### Calculated lattice parameter a and density of crystals of space group P6_3/mmc that contain carbon

The table below lists the lattice parameter a and density of 16 crystals of space group P6_3/mmc that contain carbon, which I calculated with LAK in VASP 6.6.1. The column with the mean atomic mass is determined by the formula of each crystal rather than by the calculations.

```
crystal,mean atomic mass (u),a (Å),density (g/cm³)
Ta2InC,122.18,3.17,12.66
Hf2InC,120.95,3.34,11.09
AlW3C2,100.42,3.05,13.25
Nb2InC,78.16,3.21,7.92
TiTa2AlC2,76.80,3.11,9.66
Nb2PC,57.20,3.33,6.80
V2InC,57.18,3.04,6.91
NbC,52.46,3.75,6.34
TiAlMo2C2,48.46,3.01,6.50
TiNb2AlC2,47.45,3.13,5.85
GaC,40.87,3.47,5.25
Ti3GeC2,40.04,3.12,5.27
V2PC,36.22,3.09,5.35
Cr2AlC,35.75,2.85,5.33
AlC,19.50,3.48,2.84
C,12.01,2.52,3.48
```

The smallest lattice parameter a in this set is that of C (2.52 Å), and the largest is that of NbC (3.75 Å). Within this set, the mean atomic mass and the lattice parameter a vary without any evident connection. Replacing one element by the elements below it in the same group does not change the lattice parameter a in one direction, as the series V2InC 3.04 Å, Nb2InC 3.21 Å, Ta2InC 3.17 Å shows.